## Computed volume per atom and density for a set of crystals that contain barium

Here we compare 9 crystals that contain barium in terms of their volume per atom and density. The values were computed with PBE, using VASP. The mean atomic mass is not a result of the calculations. It follows directly from the chemical formula.

```
crystal   structure  volume per atom (Å³)  mean atomic mass (u)  density (g/cm³)
BaZr2O5          C2                  14.7                 49.97             5.65
BaCd3Se4     I4/mmm                  26.4                 98.81             6.22
BaY          P4/mmm                  43.2                113.12             4.35
BaTe             P1                  44.5                132.47             4.94
Ba3Al5     P6_3/mmc                  29.6                 68.36             3.84
BaCd3Sn2     P6/mmm                  29.9                118.66             6.60
BaY2      CdI2 type                  38.6                105.05             4.51
Ba2Mg        P6/mmm                  44.9                 99.66             3.69
Ba3CaNi       Pm-3m                  56.9                102.15             2.98
```

On the whole, the density is lower in crystals whose volume per atom is larger, although not in every case. One exception is BaTe: its volume per atom of 44.5 Å³ is larger than that of Ba3Al5 (29.6 Å³), but its density, 4.94 g/cm³, is higher than the 3.84 g/cm³ of Ba3Al5. Although BaTe has the larger volume per atom, it is the denser of the two. The reason is that its atoms are heavier on average, 132.47 u against 68.36 u for Ba3Al5. The volume per atom spans a range from 14.7 Å³ for BaZr2O5 to 56.9 Å³ for Ba3CaNi.